# Table of work function, density of states near the Fermi level and mean nearest-neighbour distance for films that contain barium

For 20 films that contain barium, work function, density of states near the Fermi level and mean nearest-neighbour distance were computed using PBEsol in VASP 6.6.1, and the results are collected below.

```
crystal           crystal structure                     film  work function (eV)  DOS within 0.2 eV of the Fermi level (states/eV per atom)  mean nearest-neighbour distance (Å)
BaN2(010)                      C2/c                    4.4 Å               1.763                                                        0.5                                1.708
BaAgF6(11-20)                  R-3m                    7.5 Å               7.640                                                        0.3                                2.076
BaSrCuO3(010)                  Imm2                    4.0 Å               3.201                                                        0.7                                2.089
BaNi2As2(100)                I4/mmm                    4.1 Å               4.485                                                        0.6                                2.433
BaCu2As2(101)                I4/mmm                    7.9 Å               4.361                                                        0.5                                2.543
BaPtSi(001)                       –  10 Å, Pt at the surface               3.048                                                        0.5                                2.593
Ba3AgPt2Si3(001)                  –  10 Å, Ag at the surface               2.995                                                        0.5                                2.629
Ba2Si3Ge(010)                  Imm2                    9.4 Å               2.870                                                        0.4                                2.661
BaSi2(11-20)                 P6/mmm                   16.4 Å               3.134                                                        0.4                                2.713
BaPtSb(11-20)                 P-6m2                    9.1 Å               3.534                                                        0.8                                2.833
BaSi(100)                      Cmcm                    9.9 Å               2.691                                                        0.7                                2.845
BaCaMg4(10-10)                    –  11 Å, Ba at the surface               2.520                                                        0.9                                3.213
BaLu2Zr(11-20)                P-6m2                    5.2 Å               2.599                                                        1.4                                3.240
BaMg2(10-10)               P6_3/mmc                    5.7 Å               2.497                                                        1.1                                3.264
Ba4Mg7In(10-10)                   –  11 Å, In at the surface               2.505                                                        0.9                                3.305
BaPb(100)                      Cmcm                    7.9 Å               3.111                                                        0.9                                3.315
BaSrCd2(110)                      –  11 Å, Ba at the surface               2.516                                                        1.0                                3.391
BaHg(110)                 CsCl type                   14.4 Å               2.567                                                        0.8                                3.454
Ba2Bi(100)                   I4/mmm                    5.2 Å               2.048                                                        1.6                                3.471
Ba3SrLa(100)                      –  11 Å, La at the surface               2.635                                                        1.7                                3.932
```

Between BaAgF6(11-20) (0.3 states/eV per atom) and Ba3SrLa(100) (1.7 states/eV per atom) lies the whole spread of density of states near the Fermi level in this table. Broadly, where the density of states near the Fermi level is higher, the mean nearest-neighbour distance is larger too. BaSrCuO3(010) and BaSi2(11-20) go against this: BaSrCuO3(010) has the higher density of states near the Fermi level (0.7 states/eV per atom against 0.4 states/eV per atom), yet its mean nearest-neighbour distance is smaller, 2.089 Å against 2.713 Å. The 5 crystals that contain silicon have a mean density of states near the Fermi level of 0.5 states/eV per atom. The others average 0.9 states/eV per atom.